## Point defects in crystals that contain silicon: density of states near the Fermi level, change in volume per atom and distance to the site's neighbours

We worked through 8 point defects in crystals that contain silicon in the unnamed code, computing the density of states near the Fermi level, change in volume per atom and distance to the site's neighbours of each with r2SCAN, and the results went into the table below.

| crystal | crystal structure | defect | DOS within 0.4 eV of the Fermi level (states/eV per atom) | change in volume (%) | mean distance to neighbours (Å) |
|---|---|---|---|---|---|
| Y5Si3 | P6_3/mcm | Sn-doped, cell of 32 atoms | 0.6 | 1.30 | 3.273 |
| Ti2TaVSi4 | Pmm2 | Pb-doped, cell of 32 atoms | 0.5 | 4.02 | 2.954 |
| Ti5Si3 | P6_3/mcm | Sb-doped, cell of 48 atoms | 0.7 | 1.25 | 2.807 |
| HfTiSi2Ge2 | F222 | 12.5% Sc | 0.3 | 0.15 | 2.793 |
| Ta2Si | Ibam | Ga-doped, −1% biaxial strain in the (100) plane, cell of 24 atoms | 0.5 | 0.51 | 2.617 |
| TiCo2NiSi5 | Imm2 | W-doped, cell of 36 atoms | 0.3 | −0.07 | 2.581 |
| NiSi | P2_13 | Sn-doped, cell of 32 atoms | 0.3 | 2.92 | 2.552 |
| ZnSiCS | R3m | N-doped, cell of 28 atoms | 0.1 | −0.58 | 1.645 |

Sb-doped Ti5Si3 stood out with the highest density of states near the Fermi level of the set, 0.7 states/eV per atom, and N-doped ZnSiCS with the lowest density of states near the Fermi level, 0.1 states/eV per atom. As a tendency rather than a strict rule, the crystals with the larger distances to the site's neighbours also had the higher densities of states near the Fermi level. An exception we marked was Sn-doped Y5Si3. Its distance to the site's neighbours of 3.273 Å was larger than the 2.807 Å of Sb-doped Ti5Si3, but its density of states near the Fermi level of 0.6 states/eV per atom came out lower than the 0.7 states/eV per atom of Sb-doped Ti5Si3. With almost equal distances to the site's neighbours (2.807 Å for Sb-doped Ti5Si3, 2.793 Å for HfTiSi2Ge2 with 12.5% Sc), the two still differed clearly in density of states near the Fermi level, 0.7 states/eV per atom against 0.3 states/eV per atom.